Computed Young's modulus and minimum optical phonon frequency for crystals that contain cadmium

The table below gives the Young's modulus and minimum optical phonon frequency for 17 crystals that contain cadmium, all of them calculated with PBEsol in Quantum ESPRESSO.

| crystal | structure | Young's modulus (GPa) | min. optical phonon at Γ (cm⁻¹) |
|---|---|---|---|
| MgCdHgSe3 | P3m1 | 39.95 | 23.5 |
| MgCdHgS3 | P3m1 | 45.87 | 28.3 |
| CsCdBr3 | cubic perovskite | 35.03 | 33.1 |
| MgCd4Se4S | Imm2 | 42.66 | 34.8 |
| MgCdTe2 | I-42d | 33.99 | 37.6 |
| Zn3CdSeS3 | P3m1 | 71.23 | 40.4 |
| ZnCdTeSe | Pmm2 | 50.71 | 44.0 |
| CaCd2Sb2 | P-3m1 | 53.45 | 45.2 |
| CaCdS2O8 | Amm2 | 79.44 | 48.9 |
| ZnCdSe2 | P-4m2 | 55.34 | 51.1 |
| Mg2ZnCdSe4 | C2/m | 91.89 | 51.5 |
| MgCdS2 | R3m | 48.06 | 58.7 |
| CdGeP2 | I-42d | 95.34 | 59.6 |
| BaCd2P2 | P-3m1 | 87.16 | 68.1 |
| Mg2ZnCdS4 | C2/m | 112.66 | 75.5 |
| Hf3CdN4 | Pm-3m | 378.38 | 107.1 |
| CdCN2 | R-3m | 67.11 | 189.6 |

I observe a general tendency for the Young's modulus to be higher in crystals whose minimum optical phonon frequency is higher, with some exceptions. The trend breaks down for MgCdS2 relative to Zn3CdSeS3. Its minimum optical phonon frequency is higher, at 58.7 cm⁻¹ against 40.4 cm⁻¹, but its Young's modulus is lower, at 48.06 GPa against 71.23 GPa. The calculated Young's modulus is lowest for MgCdTe2, with 33.99 GPa, and highest for Hf3CdN4, with 378.38 GPa.